This entry records net spin moment per atom and density of states near the Fermi level of 10 crystals of four elements. The values were calculated with r2SCAN, using VASP. The crystal structures had been relaxed with PBE beforehand. Unlike the other columns, the mean atomic mass followed directly from the formula.

| crystal | structure | mean atomic mass (u) | net moment per atom (μB) | DOS within 0.2 eV of the Fermi level (states/eV per atom) |
|---|---|---|---|---|
| KMoAsCl2 | P-6m2 | 56 | 0.27 | 0.18 |
| ScMn5Sn2C2 | I4/mmm | 58 | 1.78 | 0.47 |
| FeNi4Cu2Pt | P4mm | 77 | 0.72 | 0.84 |
| Sc2MnFeO6 | Fm-3m | 30 | 0.71 | 0.31 |
| MnFeBi2O6 | R3 | 62 | 0.10 | 0.36 |
| SrRu2PbO6 | Imm2 | 59 | 0.40 | 0.28 |
| KFeSeS | Cc | 51 | 0.75 | 0.32 |
| YTiAl2O6 | P-3m1 | 29 | 0.10 | 0.25 |
| Al4CoRhIr2 | P4/mmm | 82 | 0.07 | 0.18 |
| Ti2NbPbO6 | R32 | 49 | 0.10 | 0.30 |

In net spin moment per atom, the table spanned 0.07 μB (Al4CoRhIr2) to 1.78 μB (ScMn5Sn2C2). On the whole, a higher density of states near the Fermi level went with a larger net spin moment per atom in this table. The comparison of MnFeBi2O6 with SrRu2PbO6 ran the other way. With 0.36 states/eV per atom against 0.28 states/eV per atom, MnFeBi2O6 had the higher density of states near the Fermi level, yet its net spin moment per atom of 0.10 μB was smaller than the 0.40 μB of SrRu2PbO6.